## A table of density and volume per atom for crystals of space group Cm

The table below lists the density and volume per atom of 14 crystals of space group Cm, calculated with LDA in SIESTA 5.4.2. The mean atomic mass is not a calculated result. It follows directly from the formula.

| crystal | density (g/cm³) | mean atomic mass (u) | volume per atom (Å³) |
|---|---|---|---|
| In4NiAg6Au | 10.96 | 114 | 17.2 |
| Nb2W2TeSe4S3 | 7.52 | 91 | 20.1 |
| HfNbSn2Te8 | 7.26 | 127 | 29.2 |
| Ga2Cd3SnO8 | 7.02 | 52 | 12.2 |
| Nb3WTeSe4S3 | 6.73 | 84 | 20.6 |
| Cu4GeSnTe6 | 6.27 | 101 | 26.7 |
| GaInSb2 | 5.73 | 107 | 31.0 |
| MgGe2SnN4 | 5.40 | 43 | 13.2 |
| AlGaIn2Sb2As2 | 5.34 | 90 | 28.0 |
| Ga4Sb2AsP | 5.29 | 79 | 24.7 |
| HfNbSn2S8 | 5.06 | 64 | 20.9 |
| Si2Sn2SO7 | 4.90 | 36 | 12.3 |
| YAl3B2N6 | 3.70 | 23 | 10.3 |
| Al2B2PN3 | 2.94 | 19 | 10.5 |

Crystals with a higher mean atomic mass mostly have a larger volume per atom as well. Not every pair follows this. For In4NiAg6Au and AlGaIn2Sb2As2 the mean atomic mass is 114 u and 90 u, and the volume per atom is 17.2 Å³ and 28.0 Å³, so In4NiAg6Au has the higher mean atomic mass but the smaller volume per atom. Mean volume per atom: 11.3 Å³ for the 3 crystals that contain nitrogen, 22.1 Å³ for all others. Among these crystals, YAl3B2N6 has the smallest volume per atom (10.3 Å³) and GaInSb2 the largest (31.0 Å³).

Calculations like these do not tell us whether all of these crystals can be made. Some of them exist only on paper.